Calculated values of mean nearest-neighbour distance, formation energy and density: crystals of three elements

Listed here are 20 crystals of three elements together with their mean nearest-neighbour distance, formation energy and density, as calculated in VASP at the PBE level. The mean atomic mass is not a calculated result but follows directly from the formula. The densities are probably slightly low, since PBE usually gives volumes a little larger than measured.

| crystal | mean nearest-neighbour distance (Å) | mean atomic mass (u) | formation energy (eV/atom) | density (g/cm³) |
|---|---|---|---|---|
| Ti2SnO6 (C222) | 1.832 | 34 | -2.46 | 2.68 |
| SiGeO4 (I4_1md) | 1.801 | 27 | -2.08 | 5.08 |
| ScTiN2 (P4mm) | 2.139 | 30 | -1.81 | 4.78 |
| Hf2TaC3 (P-3m1) | 2.280 | 96 | -0.93 | 13.18 |
| YGaN2 (Pmc2_1) | 2.044 | 47 | -0.91 | 5.26 |
| ZrSnS4 (Imma) | 2.575 | 56 | -0.89 | 3.83 |
| YGaAu (P6_3/mmc) | 2.799 | 119 | -0.82 | 9.32 |
| ZrHfC2 (P-6m2) | 2.332 | 73 | -0.79 | 9.54 |
| SrPt2As2 (P4/nmm) | 2.715 | 126 | -0.76 | 10.15 |
| Cd3Se2S (Cm) | 2.617 | 88 | -0.62 | 5.12 |
| AlInSe3 (P6_3/mmc) | 2.587 | 76 | -0.56 | 5.02 |
| Ta3WSi2 (C2) | 2.578 | 130 | -0.44 | 13.66 |
| Pd3Sb2Se2 (C2/m) | 2.576 | 103 | -0.35 | 7.96 |
| ZnGeS2 (R-3m) | 2.612 | 51 | -0.34 | 4.56 |
| Li2SnPb (Heusler) | 3.041 | 85 | -0.31 | 6.52 |
| In4As3P (Pmm2) | 2.634 | 89 | -0.23 | 5.15 |
| MgNiBi (half-Heusler) | 2.717 | 97 | -0.21 | 7.85 |
| Mn2Ni9Pt (P4/mmm) | 2.528 | 69 | -0.09 | 9.86 |
| Co2NiPt3 (P-3m1) | 2.578 | 127 | 0.05 | 15.52 |
| Si3GeC6 (Cm) | 1.721 | 23 | 0.51 | 3.84 |

Crystals with a higher mean atomic mass generally have a larger mean nearest-neighbour distance as well, though not without exception. The tendency does not hold for Ta3WSi2 and Li2SnPb. Although Ta3WSi2 has a higher mean atomic mass (130 u, against 85 u for Li2SnPb), its mean nearest-neighbour distance of 2.578 Å is smaller than the 3.041 Å of Li2SnPb. In terms of mean nearest-neighbour distance, Li2SnPb comes top with 3.041 Å and Si3GeC6 bottom with 1.721 Å.